### Worked example with crystals that contain boron: minimum direct gap, mean nearest-neighbour distance and formation energy

Here we look at 11 crystals that contain boron. For each one, the table gives the minimum direct gap, mean nearest-neighbour distance and formation energy as calculated with optB88-vdW using CP2K 2026.2.

| crystal | minimum direct gap (eV) | mean nearest-neighbour distance (Å) | formation energy (eV/atom) |
|---|---|---|---|
| BN (Fmm2) | 4.59 | 1.451 | -1.44 |
| AlB4N5 (R3m) | 4.37 | 1.577 | -1.22 |
| AlB5N6 (Amm2) | 3.21 | 1.477 | -1.19 |
| AlB3N4 (Imm2) | 2.98 | 1.504 | -1.04 |
| Sc2GaB3N6 (Cm) | 1.17 | 1.633 | -1.00 |
| AlBN2 (Cmm2) | 2.57 | 1.539 | -1.00 |
| GaB4N5 (R3m) | 2.71 | 1.577 | -0.94 |
| AlInB2N4 (P3m1) | 0.65 | 1.697 | -0.56 |
| InB3N4 (Imm2) | 0.49 | 1.530 | -0.19 |
| B6Sb (R-3m) | 2.44 | 1.819 | 0.04 |
| B2AsN (Cmm2) | 0.80 | 1.591 | 0.04 |

As a general pattern, the minimum direct gap tends to be smaller where the formation energy is higher. Some crystals may not follow it. Exceptions do occur, such as B6Sb compared with AlInB2N4. With 0.04 eV/atom against -0.56 eV/atom, B6Sb has the higher formation energy, but its minimum direct gap (2.44 eV) is larger than that of AlInB2N4 (0.65 eV).